Listed below are 8 crystals that contain boron together with their formation energy, mean nearest-neighbour distance and density. These values were obtained from PBEsol calculations in the unnamed plane-wave code. It should be kept in mind that the mean atomic mass follows from the composition and was not calculated.

| crystal | structure | mean atomic mass (u) | formation energy (eV/atom) | mean nearest-neighbour distance (Å) | density (g/cm³) |
|---|---|---|---|---|---|
| Al2InB3Sb6 | Cm | 77.6 | 0.37 | 2.392 | 5.362 |
| IrB2 | P6_3/mmc | 71.3 | -0.08 | 2.022 | 12.601 |
| WB2 | P6/mmm | 68.5 | -0.13 | 1.960 | 13.113 |
| AlIn2BN4 | Cm | 40.4 | -0.31 | 1.791 | 5.873 |
| Sc4InBN6 | P3m1 | 32.5 | -1.10 | 1.964 | 4.097 |
| TiB2 | I4_1/amd | 23.2 | -1.11 | 1.940 | 4.620 |
| Ca3BN3 | P4/mmm | 24.7 | -1.16 | 1.893 | 2.876 |
| NdAl2BO6 | R32 | 30.5 | -2.64 | 1.700 | 5.233 |

At 2.392 Å, the mean nearest-neighbour distance of Al2InB3Sb6 is the largest in this set. That of NdAl2BO6, at 1.700 Å, is the smallest. The data indicate that formation energy and mean nearest-neighbour distance tend to increase together. A higher formation energy is mostly accompanied by a larger mean nearest-neighbour distance. This does not hold for AlIn2BN4 and TiB2. The formation energy is -0.31 eV/atom for AlIn2BN4 and -1.11 eV/atom for TiB2, whereas the mean nearest-neighbour distance is 1.791 Å for AlIn2BN4 and 1.940 Å for TiB2, so that the mean nearest-neighbour distance of AlIn2BN4 is smaller.